For 11 point defects in crystals that contain germanium, the table gives the substitution energy, density of states near the Fermi level, distance to the site's neighbours and change in volume per atom, all calculated in the unnamed plane-wave code at the PBEsol level.

| crystal | crystal structure | defect | substitution energy (eV) | DOS within 0.4 eV of the Fermi level (states/eV per atom) | mean distance to neighbours (Å) | change in volume (%) |
|---|---|---|---|---|---|---|
| Hf2SiGeTe2 | P-4m2 | Sn-doped, cell of 24 atoms | 3.49 | 0.3 | 2.97 | 6.438 |
| Pt4Si3Ge | Pm | Sb-doped, cell of 32 atoms | 1.33 | 0.3 | 2.80 | 2.382 |
| PdPtSiGe | P2_1/m | Sb-doped, cell of 32 atoms | 0.76 | 0.3 | 2.76 | 1.803 |
| BaMg2Ge2 | I4/mmm | Pb-doped, cell of 25 atoms | 0.84 | 0.4 | 2.93 | 1.794 |
| V3Ge | Pm-3n | Sn-doped, cell of 32 atoms | 1.18 | 1.3 | 2.72 | 1.631 |
| Ti2SiGe | P2/m | Sb-doped, +1.5% biaxial strain in the (001) plane, cell of 24 atoms | 0.61 | 0.7 | 2.89 | 1.590 |
| Ti8Si7Ge | C2/m | As-doped, cell of 32 atoms | 0.00 | 0.6 | 2.80 | 1.506 |
| Ge3Sn2 | Cm | In-doped, cell of 30 atoms | 0.44 | 0.1 | 2.68 | 1.250 |
| Si3GeC2 | Cmc2_1 | As-doped, cell of 24 atoms | 0.21 | 0.2 | 2.35 | 0.238 |
| Ta2W2Si7Ge | Cm | As-doped, cell of 48 atoms | -0.18 | 0.2 | 2.68 | -0.010 |
| Si3Ge3Sn2 | Cm | P-doped, cell of 32 atoms | 0.30 | 0.1 | 2.52 | -0.365 |

The change in volume per atom and the distance to the site's neighbours mostly move together, so a larger change in volume per atom usually means a larger distance to the site's neighbours. Sb-doped PdPtSiGe doesn't follow this tendency: its change in volume per atom is larger than that of Sb-doped Ti2SiGe (1.803 % against 1.590 %), yet its distance to the site's neighbours is smaller (2.76 Å against 2.89 Å). Sb-doped Pt4Si3Ge and Pb-doped BaMg2Ge2 also go against the trend. Sb-doped Pt4Si3Ge has the larger change in volume per atom (2.382 % against 1.794 %), yet its distance to the site's neighbours is smaller (2.80 Å against 2.93 Å). The largest distance to the site's neighbours in the table belongs to Sn-doped Hf2SiGeTe2, at 2.97 Å, and the smallest distance to the site's neighbours belongs to As-doped Si3GeC2, at 2.35 Å.